Calculations with PBEsol in Quantum ESPRESSO gave the net spin moment per atom, density of states near the Fermi level, formation energy and Fermi velocity of 8 crystals that contain chromium. The table below shows the results.

<table>
<tr><th>crystal</th><th>net moment per atom (μB)</th><th>DOS within 0.2 eV of the Fermi level (states/eV per atom)</th><th>formation energy (eV/atom)</th><th>mean Fermi velocity (×10⁵ m/s)</th></tr>
<tr><td>HfCrN2 (P4/mmm)</td><td>0.71</td><td>0.33</td><td>-1.24</td><td>6.073</td></tr>
<tr><td>CrPtSb2 (P-3m1)</td><td>0.84</td><td>0.60</td><td>-0.14</td><td>5.185</td></tr>
<tr><td>VCrN2 (P4/mmm)</td><td>0.40</td><td>0.64</td><td>-0.88</td><td>3.712</td></tr>
<tr><td>MnCrAsP (P3m1)</td><td>0.98</td><td>0.78</td><td>-0.33</td><td>3.021</td></tr>
<tr><td>Nb2CrFe (P4/mmm)</td><td>0.10</td><td>0.73</td><td>-0.01</td><td>3.005</td></tr>
<tr><td>Mn2Cr (Fmmm)</td><td>0.50</td><td>1.57</td><td>0.05</td><td>2.701</td></tr>
<tr><td>VCrAs2 (P-3m1)</td><td>0.79</td><td>0.70</td><td>-0.30</td><td>2.540</td></tr>
<tr><td>CrInCuRu (P4mm)</td><td>0.82</td><td>1.10</td><td>0.36</td><td>2.180</td></tr>
</table>

The lowest density of states near the Fermi level is found for HfCrN2, with 0.33 states/eV per atom. The highest is found for Mn2Cr, with 1.57 states/eV per atom. Crystals with a higher Fermi velocity mostly have a lower density of states near the Fermi level. Compare MnCrAsP and VCrAs2. The Fermi velocity is 3.021 ×10⁵ m/s for MnCrAsP and 2.540 ×10⁵ m/s for VCrAs2. The density of states near the Fermi level is 0.78 states/eV per atom for MnCrAsP and 0.70 states/eV per atom for VCrAs2. So MnCrAsP has the higher Fermi velocity but the higher density of states near the Fermi level.